A table of crystals that contain indium with their extinction coefficient at 193 nm and mean nearest-neighbour distance

The table below lists the extinction coefficient at 193 nm and mean nearest-neighbour distance of 12 crystals that contain indium, all calculated with PBEsol in VASP.

```json
[
  {"crystal": "Al7InP8", "structure": "P-3m1", "extinction coefficient at 193 nm": 3.01, "mean nearest-neighbour distance (Å)": 2.510},
  {"crystal": "GaInSbAs", "structure": "P2", "extinction coefficient at 193 nm": 2.24, "mean nearest-neighbour distance (Å)": 2.582},
  {"crystal": "InTe", "structure": "rock salt", "extinction coefficient at 193 nm": 2.23, "mean nearest-neighbour distance (Å)": 3.081},
  {"crystal": "In3SbAsP", "structure": "Pm", "extinction coefficient at 193 nm": 2.21, "mean nearest-neighbour distance (Å)": 2.617},
  {"crystal": "Ga4InAg3S8", "structure": "P4/m", "extinction coefficient at 193 nm": 1.94, "mean nearest-neighbour distance (Å)": 2.402},
  {"crystal": "GaInS3", "structure": "Cc", "extinction coefficient at 193 nm": 1.94, "mean nearest-neighbour distance (Å)": 2.288},
  {"crystal": "In4Cu4Se7S", "structure": "Imm2", "extinction coefficient at 193 nm": 1.86, "mean nearest-neighbour distance (Å)": 2.412},
  {"crystal": "CuInS2", "structure": "I-42d", "extinction coefficient at 193 nm": 1.83, "mean nearest-neighbour distance (Å)": 2.334},
  {"crystal": "Mg2InAgS4", "structure": "I-42m", "extinction coefficient at 193 nm": 1.77, "mean nearest-neighbour distance (Å)": 2.457},
  {"crystal": "ZnGa2In2CdO8", "structure": "Pm", "extinction coefficient at 193 nm": 0.70, "mean nearest-neighbour distance (Å)": 2.007},
  {"crystal": "GaInCuO4", "structure": "R3m", "extinction coefficient at 193 nm": 0.64, "mean nearest-neighbour distance (Å)": 1.972},
  {"crystal": "ZnGa2In2CuO8", "structure": "Pm", "extinction coefficient at 193 nm": 0.64, "mean nearest-neighbour distance (Å)": 1.977}
]
```

The 3 crystals that contain oxygen have a mean extinction coefficient at 193 nm of 0.66, the others one of 2.11. Crystals with a higher extinction coefficient at 193 nm mostly have a larger mean nearest-neighbour distance as well. GaInS3 and Mg2InAgS4 go against this. Although GaInS3 has the higher extinction coefficient at 193 nm of the two (1.94 and 1.77), its mean nearest-neighbour distance of 2.288 Å is smaller than the 2.457 Å of Mg2InAgS4.